Results for crystals that contain selenium: minimum direct gap and formation energy

The following table lists 6 crystals that contain selenium together with their minimum direct gap and formation energy, values that were obtained from PBEsol calculations carried out in Quantum ESPRESSO. Whereas the other quantities were calculated, the mean atomic mass is obtained directly from the formula of each crystal.

| crystal | structure | mean atomic mass (u) | minimum direct gap (eV) | formation energy (eV/atom) |
|---|---|---|---|---|
| Hg6Pb2Te6SeS | R3m | 155.9 | 0.57 | -0.110 |
| Cd4PbTe4Se | R3m | 124.6 | 0.57 | -0.328 |
| Cs2NbCuSe4 | Fddd | 92.3 | 2.04 | -0.971 |
| MgZn3CdSe5 | R3m | 72.8 | 0.90 | -0.730 |
| NaLiIn2Se4 | I-4 | 71.9 | 1.52 | -0.789 |
| AlCuSeS | Cc | 50.4 | 1.27 | -0.714 |

Broadly speaking, the minimum direct gap falls as the formation energy rises in this set, so that crystals with a higher formation energy mostly show a smaller minimum direct gap. An exception can be seen in AlCuSeS compared with MgZn3CdSe5, since AlCuSeS has a higher formation energy (-0.714 eV/atom as opposed to -0.730 eV/atom) but a larger minimum direct gap (1.27 eV as opposed to 0.90 eV).